## Calculated layer spacing, energy above the bulk, mean nearest-neighbour distance and minimum direct gap for sheets that contain tin

For 17 sheets that contain tin, we calculated the layer spacing, energy above the bulk, mean nearest-neighbour distance and minimum direct gap with PBE+D3(BJ) in the unnamed plane-wave code, and the results are listed in the table.

| crystal | form | layer spacing (Å) | energy above the bulk (J/m²) | mean nearest-neighbour distance (Å) | minimum direct gap (eV) |
|---|---|---|---|---|---|
| SnSe2 | 3 layers | 6.0206 | 0.379 | 2.7293 | 0.93 |
| Sn4Se7S | 2 layers | 5.9855 | 0.379 | 2.6904 | 0.73 |
| Sn3Se5S | 4 layers | 5.9973 | 0.375 | 2.6806 | 0.66 |
| SnSeS | 5 layers | 5.9423 | 0.352 | 2.6374 | 0.91 |
| Sn3Se2S4 | 2 layers | 5.9059 | 0.340 | 2.6092 | 1.20 |
| Sn2SeS3 | 4 layers | 5.9349 | 0.328 | 2.6066 | 0.87 |
| ZnSnSe2 | 2 layers | 7.8721 | 0.406 | 2.5631 | 0.81 |
| ZrSnS4 | 2 layers | 5.7904 | 0.371 | 2.5570 | 0.91 |
| TiPtSnSe6 | 3 layers | 5.7861 | 0.534 | 2.5471 | 0.52 |
| GeSnSe3S | 4 layers | 5.8820 | 0.387 | 2.5445 | 0.29 |
| Ge2SnSe3S3 | 2 layers | 5.8994 | 0.366 | 2.5075 | 0.62 |
| PtSnS4 | 2 layers | 5.3371 | 0.438 | 2.4291 | 1.40 |
| SnO | 3 layers | 4.7927 | 0.570 | 2.2430 | 1.95 |
| Sn3PbO4 | 2 layers | 4.9080 | 0.583 | 2.2274 | 1.79 |
| Sn2PbO3 | 2 layers | 4.9242 | 0.509 | 2.2211 | 1.94 |
| MgSn5O6 | 2 layers | 4.7038 | 0.517 | 2.1312 | 1.57 |
| ZnSn2O3 | 2 layers | 4.7333 | 0.375 | 2.0765 | 1.57 |

Of all the crystals listed, ZnSnSe2 has the largest layer spacing (7.8721 Å) and MgSn5O6 the smallest (4.7038 Å). In most cases, going to a crystal with a larger layer spacing also brings a larger mean nearest-neighbour distance. ZnSnSe2 and Sn4Se7S run against this: ZnSnSe2 has the larger layer spacing (7.8721 Å against 5.9855 Å), yet its mean nearest-neighbour distance is smaller (2.5631 Å against 2.6904 Å). Look also at Ge2SnSe3S3 and ZrSnS4. The layer spacing is larger for Ge2SnSe3S3, with 5.8994 Å against 5.7904 Å for ZrSnS4. The mean nearest-neighbour distance of Ge2SnSe3S3, however, is smaller: 2.5075 Å for Ge2SnSe3S3 against 2.5570 Å for ZrSnS4. If we split the table, the 5 crystals that contain oxygen average 4.8124 Å in layer spacing, and the rest average 6.0295 Å.